**Calculated band gap, elastic constant C44, lattice parameter a and transverse speed of sound for crystals with the fluorite structure**

We have now calculated the band gap, elastic constant C44, lattice parameter a and transverse speed of sound for 14 crystals with the fluorite structure, using PBEsol in VASP, and the results are collected in the table. Keep in mind that PBEsol usually gives band gaps below the measured values.

\begin{tabular}{lrrrr}
\hline
crystal & band gap (eV) & C44 (GPa) & a (Å) & transverse speed of sound (km/s) \\
\hline
CuSn2 & 0.0 & 5.99 & 6.3936 & 1.281 \\
PbF2 & 4.3 & 22.46 & 5.8929 & 1.741 \\
IrSi2 & 0.0 & 37.11 & 5.6768 & 1.675 \\
PtPb2 & 0.0 & 10.40 & 6.7079 & 1.091 \\
CaH2 & 0.0 & 30.32 & 5.3676 & 4.253 \\
CoGe2 & 0.0 & 42.56 & 5.5880 & 2.300 \\
SbO2 & 0.0 & 39.01 & 5.2377 & 2.937 \\
IrSn2 & 0.0 & 34.97 & 6.3489 & 1.830 \\
BaH2 & 1.1 & 19.86 & 6.2730 & 2.160 \\
MnAl2 & 0.0 & 33.58 & 5.8453 & 2.877 \\
SnF2 & 3.1 & 19.77 & 5.7964 & 2.043 \\
CeO2 & 2.0 & 60.26 & 5.3977 & 3.333 \\
CoRh2 & 0.0 & 30.18 & 5.5770 & 1.819 \\
SrCl2 & 5.2 & 10.13 & 6.9167 & 2.167 \\
\hline
\end{tabular}

On the whole, the lattice parameter a goes down as the elastic constant C44 goes up, although some crystals may not fit the trend. Compare IrSn2 with SnF2. The elastic constant C44 is higher for IrSn2 (34.97 GPa against 19.77 GPa), but the lattice parameter a of IrSn2 is larger (6.3489 Å against 5.7964 Å).